Table of transverse speed of sound, longitudinal speed of sound and Fermi velocity for crystals of two elements

Below are 9 crystals of two elements with their transverse speed of sound, longitudinal speed of sound and Fermi velocity. Every value comes from a PBE calculation in CP2K.

| crystal | structure | transverse speed of sound (km/s) | longitudinal speed of sound (km/s) | mean Fermi velocity (×10⁵ m/s) |
|---|---|---|---|---|
| NbIr3 | Cu3Au type | 3.36 | 5.696 | 5.9 |
| TiC | rock salt | 6.13 | 10.130 | 5.7 |
| LaS | rock salt | 2.59 | 4.883 | 8.3 |
| Pt3Pb | Cu3Au type | 1.59 | 3.575 | 2.9 |
| WP | I4_1md | 3.15 | 5.746 | 4.7 |
| Al2Ru | antifluorite | 2.83 | 5.929 | 7.4 |
| LuS | rock salt | 2.26 | 4.336 | 9.2 |
| Ti3Hg | Cu3Au type | 2.46 | 4.736 | 2.1 |
| Al2Au | antifluorite | 2.31 | 4.622 | 10.8 |

In this table, the Fermi velocity and the transverse speed of sound show no clear relation. The highest Fermi velocity belongs to Al2Au (10.8 ×10⁵ m/s), the lowest Fermi velocity to Ti3Hg (2.1 ×10⁵ m/s).